Calculated formation energy and volume per atom of crystals of three elements

This exercise uses 9 crystals of three elements. Their formation energy and volume per atom come from calculations with PBE in GPAW.

```
crystal   structure  formation energy (eV/atom)  volume per atom (Å³)
NaAuCl2      P4/mmm                     −0.8557                22.367
MnFe2Pd9     P4/mmm                     −0.1466                14.835
B5P3N2         Imm2                     −0.3365                 9.273
WMo2C3        P-6m2                     −0.2021                10.431
Zr3Sn3N8       R-3m                     −0.5621                13.646
SnPb2C       P6_3mc                      0.8290                26.491
Zr3HfO8        Pmmm                     −3.3849                11.057
CaMgF4         Pmmn                     −3.5989                12.198
TaWS8          P422                     −0.3767                18.781
```

The formation energy and the volume per atom show no clear relation in this table. Of all the crystals, SnPb2C has the largest volume per atom. It is 26.491 Å³. At the other end stands B5P3N2, with 9.273 Å³.

With PBE, volumes usually come out slightly too large, and densities slightly too low.